Shown below are 8 crystals that contain selenium with their Poisson's ratio and maximum zone-centre phonon frequency without LO shift. All values were calculated with PET-OMat-S+D3(BJ) using UPET.

```
crystal      structure  Poisson's ratio  max. phonon at Γ, no LO shift (cm⁻¹)
BiSb5Te6Se3         Cm            0.253                                 175.5
GaInSe2          P-6m2            0.269                                 285.7
GaIn3Se2S2        P3m1            0.277                                 281.3
InSe             P-6m2            0.281                                 220.9
Bi2Se3            R-3m            0.284                                 177.5
BiSbTe2Se          R3m            0.285                                 171.7
Zn2CdTeSe2        P3m1            0.336                                 216.3
BaSe3             Cmcm            0.343                                 263.7
```

The Poisson's ratio ranges from 0.253 for BiSb5Te6Se3 to 0.343 for BaSe3. No consistent pattern links the Poisson's ratio to the maximum zone-centre phonon frequency without LO shift in these data. Grouping the table shows a mean Poisson's ratio of 0.274 among the 3 crystals that contain bismuth and of 0.301 among the remainder.

Whether every one of these crystals can actually be made is not something these calculations reveal. Some are known only on paper.